## Surface energy and mean nearest-neighbour distance for a set of films that contain selenium

All values in the table below are results of calculations with PET-MAD-S 1.6 in UPET 0.3.1. They give the surface energy and mean nearest-neighbour distance of 8 films that contain selenium.

```
crystal	crystal structure	film	surface energy (J/m²)	mean nearest-neighbour distance (Å)
SnSeS(110)	Imma	8.0 Å	0.4	2.56
Zn5Te3Se2(11-20)	R3m	8.5 Å	0.3	2.50
SnPb4Se5(11-20)	R-3m	8.7 Å	0.3	2.83
CuSe2(010)	Pnnm	12.5 Å	0.3	2.41
SnPb2Se3(100)	Immm	8.5 Å	0.2	2.80
Cd4Te3Se(11-20)	R3m	4.6 Å	0.2	2.70
PdSe2(100)	Pbca	6.3 Å	0.2	2.46
MgPbTeSe(11-20)	R3m	4.3 Å	0.2	2.69
```

Of all crystals listed, SnPb4Se5(11-20) has the largest mean nearest-neighbour distance (2.83 Å) and CuSe2(010) the smallest (2.41 Å). No systematic dependence of the mean nearest-neighbour distance on the surface energy can be discerned among the crystals listed.